Calculated distance to the site's neighbours and substitution energy for gallium-doped crystals that contain germanium

The following table covers 18 gallium-doped crystals that contain germanium. It shows their calculated distance to the site's neighbours and substitution energy, obtained with PBEsol in GPAW.

| crystal | crystal structure | defect | mean distance to neighbours (Å) | substitution energy (eV) |
|---|---|---|---|---|
| Si3Ge4C | R3m | Ga-doped, cell of 32 atoms | 2.4014 | -0.79 |
| Ti2Zn3Ge3 | C2/m | Ga-doped, cell of 24 atoms | 2.7998 | -0.33 |
| Si3GeC2 | Pmm2 | Ga-doped, cell of 24 atoms | 2.1437 | -0.30 |
| Cd3GeS4 | R3m | Ga-doped, cell of 32 atoms | 2.4540 | -0.26 |
| GeTe | R3m | Ga-doped, cell of 32 atoms | 2.8668 | -0.13 |
| Ru4Si3Ge | R3 | Ga-doped, cell of 32 atoms | 2.7273 | -0.01 |
| Si2GeSn | P-4m2 | Ga-doped, +2% biaxial strain in the (001) plane, cell of 32 atoms | 2.4361 | 0.07 |
| Si5GeSn2 | Cmm2 | Ga-doped, cell of 32 atoms | 2.5063 | 0.09 |
| Ge | R-3 | Ga-doped, cell of 32 atoms | 2.4916 | 0.09 |
| Si3Ge5 | Pmm2 | Ga-doped, cell of 32 atoms | 2.4349 | 0.15 |
| Si11Ge5 | Pm | Ga-doped, cell of 32 atoms | 2.4147 | 0.39 |
| Si2Ge | P3m1 | Ga-doped, cell of 24 atoms | 2.4269 | 0.40 |
| GeAsSe | – | Ga-doped, sheet, cell of 24 atoms | 2.4633 | 0.45 |
| Si5Ge2 | R3m | Ga-doped, cell of 42 atoms | 2.4070 | 0.52 |
| Si7Ge3 | R3m | Ga-doped, cell of 30 atoms | 2.4088 | 0.54 |
| CaBe2Ge2 | P4/nmm | Ga-doped, cell of 30 atoms | 2.3788 | 0.61 |
| Ba2Ge | Pnma | Ga-doped, cell of 24 atoms | 3.5600 | 1.00 |
| GeC | P3m1 | Ga-doped, cell of 30 atoms | 2.0383 | 1.10 |

Put the substitution energy column next to the distance to the site's neighbours column and no pattern appears. In this set there is no clear link between them. The highest substitution energy in this set belongs to Ga-doped GeC, and the lowest substitution energy belongs to Ga-doped Si3Ge4C. Their values are 1.10 eV and -0.79 eV.

These defect energies are for neutral defects. The atoms that are added or removed are exchanged with the pure elements.